**Calculated linear thermal expansion coefficient at 300 K and density of crystals of space group I4/mmm**

Here we collect calculated linear thermal expansion coefficient at 300 K and density for 9 crystals of space group I4/mmm. The calculations used PBEsol and were run in VASP 6.6.1.

| crystal | linear thermal expansion at 300 K (×10⁻⁶/K) | density (g/cm³) |
|---|---|---|
| LaNi2B2C | 7.60 | 7.05 |
| TaNi2 | 8.12 | 12.93 |
| V2In | 8.65 | 7.71 |
| CaRh2Ge2 | 9.93 | 7.40 |
| ScAu2 | 11.79 | 13.63 |
| CaNi2P2 | 12.79 | 5.27 |
| SrPd2Si2 | 13.62 | 6.54 |
| SrAg2Si2 | 14.92 | 6.10 |
| KRh2P2 | 15.74 | 5.24 |

Of all the crystals listed, ScAu2 has the highest density, at 13.63 g/cm³. The lowest value belongs to KRh2P2, at 5.24 g/cm³. The density and the linear thermal expansion coefficient at 300 K tend to move in opposite directions here: a higher density usually comes with a smaller linear thermal expansion coefficient at 300 K. ScAu2 and LaNi2B2C go against this trend. ScAu2 has the higher density of the two (13.63 g/cm³ against 7.05 g/cm³), yet its linear thermal expansion coefficient at 300 K (11.79 ×10⁻⁶/K) is larger than that of LaNi2B2C (7.60 ×10⁻⁶/K).